The table below lists 9 films with (001) faces. For each crystal it gives the maximum atomic spin moment and work function. All values were calculated with PBE in VASP 6.6.1. All structures had been relaxed in advance. That relaxation used PBEsol, a different method.

| crystal | crystal structure | film | max. spin moment of an atom (μB) | work function (eV) |
|---|---|---|---|---|
| Ni(001) | fcc | 6.9 Å | 0.708 | 4.927 |
| Co(001) | fcc | 8.7 Å | 1.826 | 4.636 |
| FeB(001) | Pnma | 7.9 Å | 1.896 | 4.722 |
| CoRh(001) | – | 8 Å, Co at the surface | 1.904 | 4.769 |
| MnAlGe(001) | P4/nmm | 11.7 Å | 2.038 | 4.576 |
| FeCo2(001) | I4/mmm | 21.3 Å | 2.481 | 4.563 |
| FeCo3(001) | – | 14 Å, Fe at the surface | 2.683 | 4.724 |
| MnSi(001) | P2_13 | 8.9 Å | 2.720 | 4.247 |
| Fe(001) | bcc | 10.1 Å | 2.891 | 3.931 |

A pattern appears when we sort by maximum atomic spin moment. As the maximum atomic spin moment becomes larger, the work function mostly becomes smaller. Some crystals may break the pattern. Take CoRh(001) and Co(001) as a counterexample. Their maximum atomic spin moment values are 1.904 μB and 1.826 μB. Their work function values are 4.769 eV and 4.636 eV. So CoRh(001) has the larger maximum atomic spin moment, but its work function is larger. The same kind of exception appears with FeCo3(001) and MnAlGe(001). With 2.683 μB, FeCo3(001) has the larger maximum atomic spin moment of the two, since MnAlGe(001) has 2.038 μB. Its work function, however, is larger. It is 4.724 eV for FeCo3(001) and 4.576 eV for MnAlGe(001).